Silicon vacancies: outward shift of the neighbours and maximum shift of a host atom

This data set holds 18 silicon vacancies with their outward shift of the neighbours and maximum shift of a host atom, all calculated with MACE-MPA-0 using MACE.

\begin{tabular}{lrrrr}
\hline
crystal & crystal structure & defect & mean outward shift of neighbours (Å) & max. shift of a host atom (Å) \\
\hline
Zn2SiGeN4 & Pc & Si vacancy, cell of 31 atoms & 0.22 & 0.28 \\
Si7Sn & R3 & Si vacancy (next to 3 Si), cell of 31 atoms & 0.06 & 1.19 \\
Co2NiSi6 & I4/mmm & Si vacancy (next to 4 Co), cell of 44 atoms & 0.07 & 0.09 \\
Si3Ge & R3m & Si vacancy (next to 1 Ge and 3 Si), cell of 27 atoms & -0.24 & 0.34 \\
CoIrSi2 & P2\_1 & Si vacancy (next to 3 Co, 4 Ir and 6 Si), cell of 31 atoms & -0.04 & 0.24 \\
Si3Sn2 & R3m & Si vacancy (site 6 of 6), cell of 29 atoms & -0.39 & 0.52 \\
Li2Ga2SiGe & P-4m2 & Si vacancy, cell of 23 atoms & 0.15 & 1.90 \\
Si5SnN8 & Pm & Si vacancy (site 2 of 5), cell of 27 atoms & -0.06 & 1.53 \\
CoNi3Si8 & Cmmm & Si vacancy (next to 2 Co, 2 Ni and 6 Si), cell of 23 atoms & -0.02 & 0.09 \\
Si2C & Imm2 & Si vacancy (next to 2 C), cell of 29 atoms & 0.54 & 0.55 \\
Si3Ge5 & P3m1 & Si vacancy (site 3 of 3), cell of 31 atoms & -0.22 & 0.28 \\
Si8GeSn3 & Cm & Si vacancy (site 1 of 8), cell of 35 atoms & -0.31 & 0.82 \\
Mg2SiO4 & spinel & Si vacancy, cell of 27 atoms & 0.70 & 0.75 \\
SiSnC2 & P-4m2 & Si vacancy, cell of 31 atoms & 0.32 & 0.32 \\
Si6Ge5Sn & Cm & Si vacancy (site 3 of 6), cell of 23 atoms & -0.31 & 0.51 \\
TaW2MoSi8 & P2/m & Si vacancy (next to 1 Mo, 5 Si, 2 Ta and 2 W), cell of 23 atoms & -0.02 & 0.11 \\
BaSi2 & Pnma & Si vacancy (site 3 of 3), cell of 23 atoms & -0.07 & 0.16 \\
Si15Ge & Cm & Si vacancy (site 7 of 15), cell of 47 atoms & -0.53 & 1.88 \\
\hline
\end{tabular}

Across these crystals, the maximum shift of a host atom and the outward shift of the neighbours varied without any clear relation to each other. The Si vacancy in Li2Ga2SiGe and the Si vacancy in Si15Ge showed that a similar maximum shift of a host atom (1.90 Å against 1.88 Å) need not mean a similar outward shift of the neighbours: they had 0.15 Å and -0.53 Å. At the two ends of the range of outward shift of the neighbours stood the Si vacancy in Mg2SiO4 with 0.70 Å and the Si vacancy in Si15Ge with -0.53 Å.